Crystals that contain germanium: calculated densities of states near the Fermi level

Using optB88-vdW as implemented in CP2K, we computed the densities of states near the Fermi level of 16 crystals that contain germanium. The table below summarizes these values. Before these calculations, the structures had been relaxed with PBEsol. No calculation is needed for the mean atomic mass, which follows from the formula of each crystal.

| crystal | DOS within 0.2 eV of the Fermi level (states/eV per atom) | mean atomic mass (u) |
|---|---|---|
| AuGe2SbTe5 (P3m1) | 0.59 | 122.4 |
| Ge2Pb5C3 (P3m1) | 0.27 | 121.7 |
| ZrHfGe2 (P4/mmm) | 0.23 | 103.7 |
| InGeBiSe4 (I-4m2) | 0.21 | 101.8 |
| Ta3Si2Ge4 (C2) | 0.39 | 98.8 |
| SiGe2Pb (P3m1) | 0.18 | 95.1 |
| Ta2Nb2Si3Ge (Pm) | 0.40 | 88.1 |
| Zr2SiGe (Pmn2_1) | 0.24 | 70.8 |
| ZrSiGe2 (P3m1) | 0.47 | 66.1 |
| MoSiGe (I4mm) | 0.13 | 65.6 |
| TiGe2 (Fddd) | 0.36 | 64.4 |
| Ni4SiGe3 (Pm) | 0.29 | 60.1 |
| Ni4SiGe3 (Cm) | 0.36 | 60.1 |
| ZrTi3Si2Ge2 (Pmm2) | 0.46 | 54.5 |
| Zr2Ti2Si3Ge (Pm) | 0.28 | 54.4 |
| TiSiGe (F222) | 0.36 | 49.5 |

The data give no clear sign that the mean atomic mass depends on the density of states near the Fermi level in this set. The highest density of states near the Fermi level in the table belongs to AuGe2SbTe5 (0.59 states/eV per atom), and the lowest belongs to MoSiGe (0.13 states/eV per atom).